## Calculated refractive indices at 589 nm with excitons for crystals of three elements

Calculated with HSE06+BSE in VASP 6.6.1: refractive indices at 589 nm with excitons of 12 crystals of three elements. Before these calculations, all structures had been relaxed with r2SCAN. Mean atomic mass is a property of the formula, not a result of these runs.

| crystal | structure | mean atomic mass (u) | refractive index at 589 nm, with excitons |
|---|---|---|---|
| TaInO4 | P2/c | 59.96 | 2.26 |
| YAgO2 | P6_3/mmc | 57.19 | 2.38 |
| SrCu2O2 | I4_1/amd | 49.34 | 2.55 |
| CaIn2O4 | spinel | 47.67 | 2.01 |
| Ca3Ta2O8 | R-3m | 46.93 | 1.97 |
| Sr3CaO4 | Pm-3m | 45.87 | 2.04 |
| CaCd3F8 | Pm-3m | 44.11 | 1.66 |
| ScInO3 | R32 | 41.55 | 2.11 |
| Sr2SiO4 | I4/mmm | 38.19 | 2.00 |
| Mg3SeS2 | Cmcm | 36.00 | 2.60 |
| SrCa3O4 | Pm-3m | 33.98 | 2.02 |
| Al2GaN3 | P4/nmm | 27.62 | 2.35 |

Of all entries, Mg3SeS2 shows the highest refractive index at 589 nm with excitons (2.60) and CaCd3F8 the lowest (1.66). In this table, mean atomic mass and refractive index at 589 nm with excitons show no clear relation. Averaged over the 5 crystals that contain calcium, the refractive index at 589 nm with excitons comes to 1.94. Over the others it comes to 2.32.